This entry records band gaps of 9 crystals that contain arsenic. The values were calculated with HSE03, using VASP 6.6.1. The crystal structures had been relaxed with LDA beforehand. The mean atomic mass came from the formula, not from the calculations.

```
crystal,structure,mean atomic mass (u),band gap (eV)
GaInBiAs,P3m1,117.11,0.00
Al3In3Sb5As,P3m1,92.43,0.22
Al2GaSbAs2,P3m1,65.88,0.69
In2AsP,P3m1,83.88,0.83
AlGaIn2As4,Pmm2,78.25,1.12
Ga2AsP,P3m1,61.34,1.39
Al3Ga2In3As8,Pm,72.76,1.45
Al4GaIn3As8,Amm2,70.09,1.65
Al2AsP,P3m1,39.96,2.02
```

- At the top of the range in band gap stood Al2AsP with 2.02 eV, and at the bottom GaInBiAs with 0.00 eV.
- In most pairs of crystals, the one with the larger band gap had the lower mean atomic mass.
- AlGaIn2As4 and Al2GaSbAs2 did not fit the tendency. AlGaIn2As4 had the larger band gap, 1.12 eV against 0.69 eV, and still the higher mean atomic mass, 78.25 u against 65.88 u.
- The series Al2AsP 2.02 eV, Ga2AsP 1.39 eV, In2AsP 0.83 eV replaced one element by the next in its group, and each step lowered the band gap.